Computed Fermi velocity, density of states near the Fermi level, density and lattice parameter a for crystals of the CsCl type

For 10 crystals of the CsCl type, Fermi velocity, density of states near the Fermi level, density and lattice parameter a were calculated with optB88-vdW, using CP2K. The results are tabulated below.

| crystal | mean Fermi velocity (×10⁵ m/s) | DOS within 0.2 eV of the Fermi level (states/eV per atom) | density (g/cm³) | a (Å) |
|---|---|---|---|---|
| OsSi | 9.04 | 0.157 | 13.9 | 2.96 |
| WSi | 4.53 | 1.076 | 12.2 | 3.07 |
| WMo | 6.37 | 0.508 | 14.6 | 3.17 |
| InRh | 3.78 | 0.674 | 10.5 | 3.25 |
| MgAg | 13.59 | 0.278 | 5.8 | 3.35 |
| ScAu | 5.05 | 0.759 | 10.3 | 3.39 |
| ScAg | 4.09 | 0.879 | 6.3 | 3.43 |
| YAg | 5.36 | 0.663 | 6.8 | 3.63 |
| CaCd | 6.77 | 0.677 | 4.6 | 3.81 |
| LaAg | 4.20 | 1.234 | 7.2 | 3.84 |

LaAg has the largest lattice parameter a, 3.84 Å. OsSi has the smallest, 2.96 Å. Lattice parameter a and density tend to move in opposite directions: where lattice parameter a is larger, density is usually lower. LaAg and MgAg go against this tendency. LaAg has the larger lattice parameter a (3.84 Å against 3.35 Å), yet its density is higher: 7.2 g/cm³ against 5.8 g/cm³. Replacing one element by the next heavier one in its group raises lattice parameter a each time: ScAg 3.43 Å, YAg 3.63 Å, LaAg 3.84 Å. For the 4 crystals that contain silver, the mean lattice parameter a comes to 3.56 Å. The other crystals give 3.27 Å.